## Elastic constant C12, formation energy and elastic constant C44 for a set of crystals that contain silver

This section reports the elastic constant C12, formation energy and elastic constant C44 of 18 crystals that contain silver. The values were computed at the SevenNet-l3i5 level using SevenNet.

```
crystal                    C12 (GPa)  formation energy (eV/atom)  C44 (GPa)
MgAgF3 (cubic perovskite)      47.67                       -2.54         32
YAgO2 (R-3m)                   59.10                       -2.27         10
EuAgO2 (R-3m)                  57.76                       -1.78          9
Al3GaAg4O8 (R-3m)              83.14                       -1.78         16
InAg2BS4 (I-4)                 58.51                       -0.33         20
Al3NiAg (P3m1)                 95.37                       -0.32         34
Ca3Ag2 (P4/mbm)                25.15                       -0.30         19
Al6CoCu2Ag (P3m1)              95.47                       -0.25         33
InAgAu2 (P-6m2)                75.39                       -0.04         22
Ag2Au7 (P-31m)                120.60                       -0.03         10
AgRu3Si2 (P6/mmm)             170.28                       -0.02         73
Al4CuAg (P4/mmm)               59.04                        0.04         31
Cu2AgSn (Heusler)             104.90                        0.05         25
CuAg2Sn (Heusler)             100.11                        0.10         23
GaCu2Ag4Si (R-3m)             104.00                        0.11          6
CoCu2Ag (R3m)                 108.48                        0.21         32
AgRe4 (I4/mmm)                176.22                        0.25         57
KAgMo2C2 (P-6m2)               87.73                        0.46         27
```

The table shows a tendency for the elastic constant C12 to grow as the formation energy grows. The tendency does not hold for KAgMo2C2 and Ag2Au7: KAgMo2C2 has the higher formation energy, 0.46 eV/atom against -0.03 eV/atom, but a lower elastic constant C12, 87.73 GPa against 120.60 GPa. A mean formation energy of -1.94 eV/atom is found for the 3 crystals that contain oxygen. The rest of the table gives a mean of -0.17 eV/atom. The formation energy ranges from -2.54 eV/atom for MgAgF3 to 0.46 eV/atom for KAgMo2C2. Whether each of these crystals can actually be made is not shown by such calculations. Some are known only on paper.